## Computed change in volume per atom and distance to the site's neighbours for a set of point defects in crystals that contain tellurium

The table holds change in volume per atom and distance to the site's neighbours for 12 point defects in crystals that contain tellurium. The values come from PET-OMat-S calculations run in UPET 0.3.1.

```
crystal       crystal structure                      defect  change in volume (%)  mean distance to neighbours (Å)
HgTe                zinc blende  Rh-doped, cell of 32 atoms                −2.077                           2.5742
CdHg2Te3                   P3m1  As-doped, cell of 24 atoms                −2.034                           2.6217
GeSnTeS                     R3m  Se-doped, cell of 28 atoms                −1.059                           2.6556
ZnAg2SiTe4                  I-4  Sb-doped, cell of 40 atoms                −0.097                           2.6581
Mn3Cd2Te5                   R3m  Cr-doped, cell of 30 atoms                −0.491                           2.7415
MgHg3Te4                  I-42m  Cd-doped, cell of 32 atoms                −0.120                           2.8698
GeSb2Te4                   R-3m  Si-doped, cell of 28 atoms                −1.278                           2.9115
Mg2Cd3Te3Se2                 Cm  Br-doped, cell of 30 atoms                 0.370                           2.9978
Ga3Te4                    Fd-3m  Sn-doped, cell of 28 atoms                 1.931                           3.0595
MgPbTeSe                    R3m  Bi-doped, cell of 28 atoms                 0.170                           3.1272
SnTe                  rock salt  Se-doped, cell of 32 atoms                 0.245                           3.1387
InPbTe2                    R-3m                    12.5% Cl                 0.656                           3.2489
```

Distance to the site's neighbours ranges from 2.5742 Å for Rh-doped HgTe to 3.2489 Å for InPbTe2 with 12.5% Cl. Distance to the site's neighbours and change in volume per atom tend to rise together in this table. An exception: Si-doped GeSb2Te4, with distance to the site's neighbours 2.9115 Å, has a change in volume per atom of −1.278 %, while Sb-doped ZnAg2SiTe4, with distance to the site's neighbours 2.6581 Å, has −0.097 %. So Si-doped GeSb2Te4 has the larger distance to the site's neighbours, but its change in volume per atom is smaller.